With PBE in VASP, the volume per atom and density were calculated for 18 crystals that contain selenium. The table collects the results. Unlike the other columns, the mean atomic mass was not calculated but taken from the formula.

| crystal | mean atomic mass (u) | volume per atom (Å³) | density (g/cm³) |
|---|---|---|---|
| Be3Se4 (F-43m) | 48.99 | 24.9 | 3.26 |
| MgCd2SeS2 (I4/mmm) | 65.37 | 28.1 | 3.86 |
| BSe2 (cubic Laves) | 56.25 | 21.5 | 4.34 |
| AlSe (P6/mmm) | 52.98 | 19.5 | 4.52 |
| Mn2RuSe4 (P4/mmm) | 75.26 | 25.4 | 4.92 |
| Ga2SnSe (C2) | 84.28 | 28.2 | 4.96 |
| NbSnSe4 (I4/mmm) | 87.92 | 27.3 | 5.35 |
| As2Se (I4_1/amd) | 76.27 | 22.1 | 5.74 |
| GaBiTe2Se (P4/mmm) | 122.57 | 33.9 | 6.00 |
| Sb3Se2 (P-3m1) | 104.64 | 29.0 | 6.00 |
| SnSe2 (P6/mmm) | 92.22 | 25.4 | 6.04 |
| YNbSe4 (F-43m) | 82.95 | 22.1 | 6.23 |
| Cd2Se (F-43m) | 101.26 | 26.8 | 6.27 |
| In3Se (Cu3Au type) | 105.86 | 27.5 | 6.39 |
| GaCuSe2 (P4/mmm) | 72.80 | 18.8 | 6.42 |
| Bi2Se3 (Cmmm) | 130.97 | 31.4 | 6.92 |
| BaPtPbSe3 (P4mm) | 129.42 | 28.8 | 7.45 |
| In4PtSe (F-43m) | 122.22 | 25.5 | 7.96 |

Of all entries, GaBiTe2Se has the largest volume per atom (33.9 Å³) and GaCuSe2 the smallest (18.8 Å³). As a tendency, volume per atom and mean atomic mass rise together. Entries with a larger volume per atom generally show a higher mean atomic mass. Against this tendency, MgCd2SeS2 has a larger volume per atom than SnSe2 (28.1 Å³ against 25.4 Å³) but a lower mean atomic mass (65.37 u against 92.22 u). For Mn2RuSe4 the volume per atom is 25.4 Å³, for In4PtSe it is 25.5 Å³, almost the same. The mean atomic mass differs clearly, with 75.26 u for Mn2RuSe4 and 122.22 u for In4PtSe.